We run MACE-MPA-0 calculations in MACE on 11 crystals that contain cobalt and collect their mean nearest-neighbour distances in the table below. One column is not a calculated result: the mean atomic mass, which we read off the formula.

| crystal | mean nearest-neighbour distance (Å) | mean atomic mass (u) |
|---|---|---|
| VAlCo2O6 (R3) | 1.916 | 29.2 |
| Al2Co3Cu3 (Amm2) | 2.520 | 52.7 |
| Ta2CoO6 (P4_2/mnm) | 2.007 | 57.4 |
| Mn3GaCo4 (Cmmm) | 2.480 | 58.8 |
| Co3InN (Pm-3m) | 2.078 | 61.1 |
| Nb2Co2NiPtSi4 (C222) | 2.334 | 67.0 |
| TiVCo4Sn2 (P4/mmm) | 2.608 | 71.5 |
| CoNi3Pd4 (R3m) | 2.579 | 82.6 |
| CoRu3 (Imm2) | 2.600 | 90.5 |
| Co2NiIr (P3m1) | 2.494 | 92.2 |
| CoAu (P4/mmm) | 2.735 | 128.0 |

The mean nearest-neighbour distance runs from 1.916 Å for VAlCo2O6 up to 2.735 Å for CoAu. If we compare any two crystals, the one with the larger mean nearest-neighbour distance most often has the higher mean atomic mass as well. Take Al2Co3Cu3 and Co3InN. The mean nearest-neighbour distance of Al2Co3Cu3 is larger, 2.520 Å against 2.078 Å, but its mean atomic mass, 52.7 u, is lower than that of Co3InN, 61.1 u.